The table below lists the degree of spin polarisation near the Fermi level, maximum atomic spin moment, density and volume per atom of 10 crystals that contain hafnium, calculated with r2SCAN in VASP.

| crystal | degree of spin polarisation (%) | max. spin moment of an atom (μB) | density (g/cm³) | volume per atom (Å³) |
|---|---|---|---|---|
| HfVO4 (P4/mmm) | 99.83 | 1.10 | 8.32 | 9.76 |
| HfCr3N4 (Pm-3m) | 17.92 | 2.87 | 8.19 | 9.89 |
| Hf2Cr3CN4 (R-3m) | 12.80 | 2.89 | 9.36 | 10.30 |
| HfNbV2N4 (P4/mmm) | 34.47 | 1.84 | 8.61 | 10.35 |
| Zr2HfCrN4 (C2/m) | 8.31 | 2.58 | 8.68 | 11.22 |
| BaHfFe2O6 (P4/mmm) | 60.71 | 3.53 | 7.68 | 11.31 |
| HfVC (P3m1) | 28.47 | 0.53 | 9.90 | 13.50 |
| Ba2HfRuO6 (Fm-3m) | 100.00 | 1.43 | 7.95 | 13.59 |
| HfTiF6 (Fm-3m) | 100.00 | 1.63 | 4.15 | 17.01 |
| HfTiBr6 (Fm-3m) | 100.00 | 1.54 | 4.06 | 36.10 |

- Although the degree of spin polarisation near the Fermi level is almost identical for HfVO4 (99.83 %) and HfTiF6 (100.00 %), the density differs markedly: 8.32 g/cm³ against 4.15 g/cm³.
- The degree of spin polarisation near the Fermi level and the density broadly move in opposite directions. Crystals with a higher degree of spin polarisation near the Fermi level mostly have a lower density.
- An exception is HfNbV2N4: its degree of spin polarisation near the Fermi level (34.47 %) is higher than that of HfCr3N4 (17.92 %), yet its density (8.61 g/cm³) is higher than that of HfCr3N4 (8.19 g/cm³).
- For the 4 crystals that contain nitrogen, the degree of spin polarisation near the Fermi level averages 18.38 %. The remaining crystals average 81.50 %.